The following table gives calculated values of density of states near the Fermi level and maximum atomic spin moment for 9 point defects in crystals that contain titanium. All calculations used PBEsol and were run in the unnamed plane-wave code.

| crystal | crystal structure | defect | DOS within 0.4 eV of the Fermi level (states/eV per atom) | max. spin moment of an atom (μB) |
|---|---|---|---|---|
| Ti2NbAl9 | C2/m | Mn-doped, cell of 36 atoms | 0.36 | 2.07 |
| TiV3O8 | Cmmm | P-doped, cell of 24 atoms | 0.38 | 0.91 |
| ZrTi2Cr2N5 | R3m | 20% C | 0.44 | 2.06 |
| ZrTi3CrN5 | I4mm | 16.7% Sn | 0.46 | 2.01 |
| ZrTi5CrN7 | I4mm | 10% Fe | 0.46 | 1.85 |
| TiAu2 | I4/mmm | Ag-doped, cell of 27 atoms | 0.69 | 0.26 |
| TiAs | NiAs type | Co-doped, −0.8% biaxial strain in the (0001) plane, cell of 36 atoms | 0.76 | 0.86 |
| TiPt3 | Cu3Au type | Mo-doped, cell of 32 atoms | 0.83 | 0.90 |
| TiCo | CsCl type | middle pair of Fe dopants, cell of 32 atoms | 1.02 | 0.91 |

Reading down the maximum atomic spin moment column, the largest value is that of Mn-doped Ti2NbAl9, 2.07 μB, and the smallest value is that of Ag-doped TiAu2, 0.26 μB. The maximum atomic spin moment and the density of states near the Fermi level tend to run in opposite directions: where the maximum atomic spin moment is larger, the density of states near the Fermi level is usually lower. An exception: TiCo (middle pair of Fe dopants) has a larger maximum atomic spin moment than Ag-doped TiAu2 (0.91 μB and 0.26 μB), but the density of states near the Fermi level of TiCo (middle pair of Fe dopants), 1.02 states/eV per atom, is higher than that of Ag-doped TiAu2, 0.69 states/eV per atom. Compare P-doped TiV3O8 and Mo-doped TiPt3. Their maximum atomic spin moments are close (0.91 μB and 0.90 μB), while their densities of states near the Fermi level are not (0.38 states/eV per atom and 0.83 states/eV per atom). For the 3 entries that contain zirconium, the maximum atomic spin moment averages 1.97 μB. For all other entries it averages 0.98 μB.